For 10 crystals that contain chromium, we calculated the density of states near the Fermi level and Fermi velocity with LDA, using CP2K 2026.2, and gathered the results in the table. Before these calculations, the structures had been relaxed with PBE. Mean atomic masses need no calculations of this kind, since the formula fixes them.

| crystal | structure | DOS within 0.2 eV of the Fermi level (states/eV per atom) | mean Fermi velocity (×10⁵ m/s) | mean atomic mass (u) |
|---|---|---|---|---|
| Cr2SiP | P-6m2 | 0.55 | 2.72 | 40.76 |
| CrAs | NiAs type | 0.60 | 4.37 | 63.46 |
| CrSe | wurtzite | 0.72 | 2.99 | 65.48 |
| Cr2AsP | P-6m2 | 0.67 | 3.37 | 52.47 |
| CrPb | NiAs type | 0.80 | 4.42 | 129.60 |
| CrP | NiAs type | 0.64 | 3.45 | 41.48 |
| CrGeTe2 | P-3m1 | 0.36 | 4.90 | 94.96 |
| Cr2BiP | P-6m2 | 0.51 | 3.74 | 85.99 |
| CrSe | zinc blende | 0.70 | 4.14 | 65.48 |
| Cr2SbP | P-6m2 | 0.79 | 2.72 | 64.18 |

There is a clear tendency here for a higher mean atomic mass to come with a higher Fermi velocity. Not every crystal fits. Cr2SbP has a mean atomic mass of 64.18 u and CrP one of 41.48 u, so the mean atomic mass of Cr2SbP is higher. Yet the Fermi velocity of Cr2SbP is lower: 2.72 ×10⁵ m/s against 3.45 ×10⁵ m/s. Averaged over the 5 crystals that contain phosphorus, the Fermi velocity is 3.20 ×10⁵ m/s. Averaged over all the others, it is 4.16 ×10⁵ m/s.